Here we collect calculated mean nearest-neighbour distance and maximum zone-centre phonon frequency without LO shift for 14 crystals of two elements. The calculations used PET-OMAD-S and were run in UPET 0.3.1.

\begin{tabular}{lrr}
\hline
crystal & mean nearest-neighbour distance (Å) & max. phonon at Γ, no LO shift (cm⁻¹) \\
\hline
WO3 (ReO3 type) & 1.9029 & 581.98 \\
GaNi (CsCl type) & 2.4903 & 208.79 \\
BiF3 (Fm-3m) & 2.4655 & 344.86 \\
NbN (wurtzite) & 1.9745 & 575.37 \\
Al3Ag (R-3m) & 2.7861 & 326.40 \\
Pt2Si3 (P-3m1) & 2.4596 & 332.47 \\
Ag9Sn5 (P3m1) & 2.9023 & 169.86 \\
VB (Cmcm) & 1.9980 & 779.12 \\
CaCu5 (P6/mmm) & 2.5372 & 260.52 \\
Si15C (Amm2) & 2.2409 & 665.27 \\
RhS2 (rutile) & 2.3032 & 447.53 \\
WMo2 (I4/mmm) & 2.7174 & 260.21 \\
SnO2 (I4\_1/amd) & 2.0624 & 718.63 \\
Ni3Pb (Cu3Au type) & 2.6545 & 226.66 \\
\hline
\end{tabular}

Looking at the mean nearest-neighbour distance column, the largest value is 2.9023 Å for Ag9Sn5 and the smallest is 1.9029 Å for WO3. Crystals with a higher maximum zone-centre phonon frequency without LO shift mostly have a smaller mean nearest-neighbour distance, though this is a tendency and not a strict rule.

Compare Al3Ag with GaNi. Although Al3Ag has the higher maximum zone-centre phonon frequency without LO shift (326.40 cm⁻¹ versus 208.79 cm⁻¹), its mean nearest-neighbour distance of 2.7861 Å is larger than the 2.4903 Å of GaNi. VB and WO3 do not follow the tendency either. Although the maximum zone-centre phonon frequency without LO shift of VB is higher (779.12 cm⁻¹ versus 581.98 cm⁻¹), VB has a mean nearest-neighbour distance that is larger than that of WO3, 1.9980 Å versus 1.9029 Å.